# Computed density, bulk modulus and mean nearest-neighbour distance of crystals of space group Amm2

Below are the density, bulk modulus and mean nearest-neighbour distance of 10 crystals of space group Amm2. All values were calculated with SevenNet-0 using SevenNet 0.13.0. As with all such calculations, the results say nothing about whether every crystal here can be made, and some are only on paper.

```
crystal,density (g/cm³),bulk modulus (GPa),mean nearest-neighbour distance (Å)
Na2CuAgO4,3.9,40,2.0097
BaSrO4,4.0,49,1.8697
MgHfTiO5,5.4,149,1.9677
TaSbO5,6.4,181,1.9426
Mo2Si3Ge,6.9,194,2.6111
Ce2Ni5Cu5,8.6,129,2.5253
CoNiCu4Sn2,9.2,131,2.5869
Hf3CoNiSi3,10.0,171,2.4550
W2Si3Ge,10.3,192,2.6338
TaNbW2Mo2,13.8,237,2.7035
```

Bulk modulus ranges from 40 GPa for Na2CuAgO4 to 237 GPa for TaNbW2Mo2. Bulk modulus and density tend to rise together here: a higher density mostly comes with a higher bulk modulus.

Compared with TaSbO5, CoNiCu4Sn2 has the higher density (9.2 g/cm³ against 6.4 g/cm³), yet its bulk modulus, at 131 GPa against 181 GPa, is lower. Similarly, the density of Hf3CoNiSi3 (10.0 g/cm³) is higher than that of Mo2Si3Ge (6.9 g/cm³), and yet the bulk modulus of Hf3CoNiSi3, 171 GPa, is lower than the 194 GPa of Mo2Si3Ge. Of the crystals in the table, 4 contain oxygen. Their mean bulk modulus is 105 GPa, while the remaining ones average 176 GPa.